This table collects our PBEsol+D3(BJ) results for the mean nearest-neighbour distance and bulk modulus of 12 crystals that contain magnesium. We run all calculations in SIESTA 5.4.2.

\begin{tabular}{lrrr}
\hline
crystal & structure & mean nearest-neighbour distance (Å) & bulk modulus (GPa) \\
\hline
MgZn3O4 & P-43m & 1.96 & 133 \\
MgZnO2 & P-4m2 & 1.97 & 136 \\
Mg3ZnO4 & P-43m & 1.97 & 132 \\
MgO & zinc blende & 1.98 & 124 \\
SrMg3O4 & Pm-3m & 2.27 & 125 \\
MgCdS2 & P-4m2 & 2.46 & 63 \\
MgCd3S4 & P-43m & 2.47 & 62 \\
MgZnSe2 & P6\_3mc & 2.47 & 57 \\
MgZnSe2 & P3m1 & 2.48 & 55 \\
Mg4CdSe3S2 & I-4m2 & 2.51 & 54 \\
MgCdSe2 & P-4m2 & 2.58 & 53 \\
MgSe & rock salt & 2.71 & 72 \\
\hline
\end{tabular}

- We see bulk modulus and mean nearest-neighbour distance move in opposite directions in most rows: a crystal with a higher bulk modulus usually has a smaller mean nearest-neighbour distance.
- The tendency does not hold for MgSe and MgZnSe2 (P6_3mc). Although MgSe has the higher bulk modulus of the two, 72 GPa against 57 GPa, its mean nearest-neighbour distance of 2.71 Å is larger than the 2.47 Å of MgZnSe2 (P6_3mc).
- Of all entries, MgSe shows the largest mean nearest-neighbour distance (2.71 Å) and MgZn3O4 the smallest mean nearest-neighbour distance (1.96 Å).